# Calculated maximum shift of a host atom and outward shift of the neighbours for platinum vacancies in crystals that contain germanium

The table lists the maximum shift of a host atom and outward shift of the neighbours of 9 platinum vacancies in crystals that contain germanium. I calculated all values with PBEsol in VASP.

\begin{tabular}{lrrrr}
\hline
crystal & crystal structure & defect & max. shift of a host atom (Å) & mean outward shift of neighbours (Å) \\
\hline
La2ZnPtGe2 & P-6m2 & Pt vacancy, cell of 23 atoms & 0.02 & -0.01 \\
Pt4Si3Ge & Pmn2\_1 & Pt vacancy (site 3 of 3), cell of 31 atoms & 0.22 & -0.11 \\
PtGe2 & Pnnm & Pt vacancy, cell of 23 atoms & 0.20 & -0.14 \\
Ti2Pt2SiGe & R3m & Pt vacancy (next to 3 Ge, 1 Si and 4 Ti), cell of 23 atoms & 0.24 & -0.14 \\
Pt2SiGe & Pmma & Pt vacancy (next to 2 Ge and 4 Si), cell of 31 atoms & 0.17 & -0.03 \\
Pd2Pt2SiGe & Pmmm & Pt vacancy, cell of 23 atoms & 0.12 & -0.03 \\
PdPt3Si3Ge & Pm & Pt vacancy (next to 1 Ge, 2 Pd, 2 Pt and 5 Si), cell of 31 atoms & 0.22 & -0.09 \\
Pt4SiGe3 & Pm & Pt vacancy (site 1 of 4), cell of 31 atoms & 0.19 & -0.08 \\
Pt2Ge & P-62m & Pt vacancy (11-fold site), cell of 26 atoms & 0.16 & 0.00 \\
\hline
\end{tabular}

Where the outward shift of the neighbours is larger, the maximum shift of a host atom is mostly smaller. The Pt vacancy in Pt4Si3Ge does not follow this: its outward shift of the neighbours is larger than that of the Pt vacancy in PtGe2 (-0.11 Å against -0.14 Å), yet its maximum shift of a host atom is larger (0.22 Å against 0.20 Å).